# Computed density and mean nearest-neighbour distance for a set of crystals of space group P-3m1 that contain sulfur

For 9 crystals of space group P-3m1 that contain sulfur we collect here the density and mean nearest-neighbour distance, obtained from calculations with PET-OMat-S in UPET 0.3.1. The mean atomic mass column needs no calculation, since it is fixed by the formula of each crystal.

| crystal | density (g/cm³) | mean atomic mass (u) | mean nearest-neighbour distance (Å) |
|---|---|---|---|
| LiCu4S4 | 4.45 | 43 | 2.2723 |
| TiFeS2 | 4.83 | 42 | 2.4155 |
| LiCrS2 | 3.22 | 31 | 2.4674 |
| Zn4HgSnS6 | 5.66 | 64 | 2.5665 |
| CsAu3S2 | 6.58 | 131 | 2.6028 |
| MgZn2Se2S | 5.02 | 58 | 2.6500 |
| Mg2SnS3 | 3.59 | 44 | 2.6859 |
| Hg2PbSe2S | 8.75 | 133 | 2.9019 |
| Sn2PbSe2S | 6.38 | 106 | 2.9957 |

Of the crystals in the table, Sn2PbSe2S has the largest mean nearest-neighbour distance, at 2.9957 Å, and LiCu4S4 the smallest, at 2.2723 Å. On the whole, the mean atomic mass is higher in crystals whose mean nearest-neighbour distance is larger, although not in every case. One exception is LiCrS2: its mean nearest-neighbour distance of 2.4674 Å is larger than that of LiCu4S4 (2.2723 Å), but its mean atomic mass, 31 u, is lower than the 43 u of LiCu4S4.